## Results for crystals of space group Fmmm that contain boron: lattice parameter b and lattice parameter a

This table gives the lattice parameter b and lattice parameter a for 12 crystals of space group Fmmm that contain boron. The values come from calculations with PBE, done in VASP 6.6.1.

```
crystal      b (Å)  a (Å)
La2Ni2Rh3B4  10.44  5.388
Sr3Fe8B6      9.75  5.247
Sm3Fe4Ru4B6   9.74  5.272
Ho3Co2Ru6B6   9.63  5.326
Nd5Mn14B10    9.34  5.292
Tm2Ni5B4      8.98  4.929
Tb3Ni8B6      8.65  5.037
TaReB         7.82  4.857
NbReB         7.77  4.844
FeWB          7.60  4.568
FeMoB         7.49  4.546
FeCoB         7.03  4.185
```

The lattice parameter b of La2Ni2Rh3B4 is 10.44 Å, the largest in the table. The lattice parameter b of FeCoB is 7.03 Å, the smallest. In most cases, a larger lattice parameter b goes with a larger lattice parameter a. Compare Sr3Fe8B6 with Ho3Co2Ru6B6. The lattice parameter b is larger for Sr3Fe8B6 (9.75 Å) than for Ho3Co2Ru6B6 (9.63 Å). Still, the lattice parameter a of Sr3Fe8B6 is smaller, at 5.247 Å against 5.326 Å.